**Crystals that contain nitrogen: density of states near the Fermi level, volume per atom and density**

Listed below are density of states near the Fermi level, volume per atom and density of 11 crystals that contain nitrogen. Every value was calculated with vdW-DF-C09 using SIESTA.

```
crystal     structure  DOS within 0.2 eV of the Fermi level (states/eV per atom)  volume per atom (Å³)  density (g/cm³)
GaIn4As3N2        R3m                                                        0.1                22.215              5.8
InB3SbN3         Pmm2                                                        0.2                18.721              3.4
AlBSbN           Pmm2                                                        0.2                16.104              4.5
InPN2            P3m1                                                        0.2                13.979              5.2
Hf3N2             R3m                                                        0.6                13.717             13.6
Ge3N2             R3m                                                        0.2                13.707              6.0
TaMoN2           P3m1                                                        0.6                12.368             10.2
Zr5C2N3          R-3m                                                        0.3                12.278              7.1
TiWN               Cm                                                        0.4                11.973             11.4
HfTiN2           Pmmn                                                        0.3                10.489             10.1
TiN         NiAs type                                                        0.4                 9.413              5.5
```

At the top of the range, GaIn4As3N2 reaches a volume per atom of 22.215 Å³. At the bottom stands TiN with 9.413 Å³. The density of states near the Fermi level and the volume per atom tend to move in opposite directions: a crystal whose density of states near the Fermi level is higher usually has a smaller volume per atom. Compare Hf3N2 with HfTiN2: Hf3N2 has the higher density of states near the Fermi level, 0.6 states/eV per atom against 0.3 states/eV per atom, and still its volume per atom (13.717 Å³) is larger than that of HfTiN2 (10.489 Å³). On average, the volume per atom is 18.305 Å³ for the 3 crystals that contain indium and 12.506 Å³ for the others.